# Mean nearest-neighbour distance and formation energy for a set of crystals of space group Amm2

We start with a table of 11 crystals of space group Amm2. Its columns show the mean nearest-neighbour distance and formation energy, each calculated with MACE at the MACE-MPA-0 level.

| crystal | mean nearest-neighbour distance (Å) | formation energy (eV/atom) |
|---|---|---|
| Hf2Ga3Au3 | 2.8068 | -0.4075 |
| Ta2Mo2Si5Ge3 | 2.6545 | -0.3085 |
| ZrHfTi2O8 | 1.9851 | -3.2721 |
| NiPt5Si3 | 2.3982 | -0.5922 |
| MnFeNi5Pd | 2.5041 | -0.0960 |
| Mg3Zn5O8 | 1.9685 | -1.9955 |
| Sr2HfPbO6 | 2.1792 | -2.6435 |
| NaLi2S3 | 2.4227 | -0.8644 |
| TiTaN2 | 2.1795 | -1.2766 |
| Zr2AlIn2CdNi4 | 2.6233 | -0.2830 |
| RbLuTi2O6 | 2.0065 | -3.0779 |

In most cases, a crystal whose mean nearest-neighbour distance is larger also has a higher formation energy. Compared with MnFeNi5Pd, Hf2Ga3Au3 has the larger mean nearest-neighbour distance (2.8068 Å against 2.5041 Å), yet its formation energy of -0.4075 eV/atom is lower than the -0.0960 eV/atom of MnFeNi5Pd. The same thing happens with RbLuTi2O6 and Mg3Zn5O8. Although RbLuTi2O6 has a larger mean nearest-neighbour distance than Mg3Zn5O8 (2.0065 Å versus 1.9685 Å), its formation energy is lower (-3.0779 eV/atom versus -1.9955 eV/atom). The highest formation energy in this table is that of MnFeNi5Pd, -0.0960 eV/atom, while the lowest is that of ZrHfTi2O8, -3.2721 eV/atom.